# Crystals that contain tungsten: minimum optical phonon frequency, volume per atom and maximum zone-centre phonon frequency without LO shift

The table lists the minimum optical phonon frequency, volume per atom and maximum zone-centre phonon frequency without LO shift of 9 crystals that contain tungsten. All values were calculated with PET-MAD-S 1.6 in UPET 0.3.1.

| crystal | min. optical phonon at Γ (cm⁻¹) | volume per atom (Å³) | max. phonon at Γ, no LO shift (cm⁻¹) |
|---|---|---|---|
| WGe2SnO8 (Cmm2) | 136.96 | 10.6 | 780.68 |
| Nb2W2CN3 (P3m1) | 98.27 | 10.6 | 690.23 |
| Ti2VWSi8 (C222) | 158.72 | 13.3 | 450.11 |
| K2ZrWO6 (P4/mmm) | −247.17 | 13.3 | 858.74 |
| RuWP2 (Pmn2_1) | 96.29 | 14.0 | 396.78 |
| W4Si5Ge3 (Cm) | 109.55 | 14.0 | 412.27 |
| Nb3Al2WC2 (P3m1) | 76.08 | 14.2 | 621.12 |
| PtRu2W (Heusler) | 61.99 | 14.7 | 161.39 |
| Li3WCl6 (Fm-3m) | −195.50 | 22.8 | 359.06 |

Where the volume per atom is larger, the maximum zone-centre phonon frequency without LO shift is usually lower. K2ZrWO6 and Nb2W2CN3 form an exception. K2ZrWO6 has the larger volume per atom of the two, with 13.3 Å³ against 10.6 Å³. Its maximum zone-centre phonon frequency without LO shift, however, is higher, with 858.74 cm⁻¹ against 690.23 cm⁻¹. In the table, a negative phonon frequency stands for an imaginary frequency. An imaginary frequency means that the structure is not stable in this form.